## Computed Debye temperature, density of states near the Fermi level, Fermi velocity and shear modulus of selected crystals with the fcc structure

The table below lists the Debye temperature, density of states near the Fermi level, Fermi velocity and shear modulus of 6 crystals with the fcc structure, as calculated with LDA in the unnamed plane-wave code.

| crystal | elastic Debye temperature (K) | DOS within 0.2 eV of the Fermi level (states/eV per atom) | mean Fermi velocity (×10⁵ m/s) | shear modulus (GPa) |
|---|---|---|---|---|
| Ir | 454.6 | 0.875 | 8.26 | 252 |
| Ru | 578.0 | 1.025 | 7.15 | 218 |
| Pt | 241.9 | 1.717 | 4.50 | 68 |
| Cu | 389.1 | 0.289 | 11.10 | 64 |
| Pd | 297.9 | 2.055 | 3.07 | 57 |
| Au | 147.6 | 0.279 | 13.47 | 24 |

Crystals with a higher shear modulus tend, on the whole, to have a higher Debye temperature as well. An exception is Ir compared with Ru: its shear modulus is higher, 252 GPa against 218 GPa, yet its Debye temperature, 454.6 K, is lower than the 578.0 K of Ru.